### Calculated minimum direct gaps of crystals of four elements

Calculations with rSCAN, carried out in Quantum ESPRESSO, gave the minimum direct gaps of 9 crystals of four elements shown in the table. These calculations were performed on structures previously relaxed with PBEsol. The values of mean atomic mass were taken from the formulas and were not part of the computed results.

| crystal | mean atomic mass (u) | minimum direct gap (eV) |
|---|---|---|
| Cs2AgAuCl6 (I4/mmm) | 78.34 | 0.679 |
| KLiTa2O6 (R32) | 50.39 | 2.686 |
| Cs3TaNb2O9 (P4mm) | 60.63 | 3.018 |
| MgZnW2O8 (P2) | 48.78 | 3.206 |
| Cs2LiAgCl4 (P4mm) | 65.30 | 3.962 |
| Sr2ZrHfO6 (Amm2) | 54.09 | 4.315 |
| Rb2BaZnF6 (P4/mmm) | 48.76 | 4.718 |
| ZrHfSi2O8 (Pm) | 37.82 | 5.560 |
| Rb2CaZnF6 (P4/mmm) | 39.04 | 6.699 |

With 6.699 eV, Rb2CaZnF6 showed the largest minimum direct gap of all entries. At the other end, the minimum direct gap of Cs2AgAuCl6 was 0.679 eV. The mean atomic mass tended to be lower where the minimum direct gap was larger, with some exceptions. An exception was Cs2LiAgCl4, whose minimum direct gap of 3.962 eV exceeded the 2.686 eV of KLiTa2O6, while its mean atomic mass of 65.30 u was higher than the 50.39 u of KLiTa2O6. Another exception concerned Sr2ZrHfO6 and MgZnW2O8. The minimum direct gap of Sr2ZrHfO6, 4.315 eV, was larger than the 3.206 eV of MgZnW2O8, whereas its mean atomic mass, 54.09 u, was higher than the 48.78 u found for MgZnW2O8. The 3 crystals that contain caesium had a mean minimum direct gap of 2.553 eV, compared with 4.531 eV for the remainder.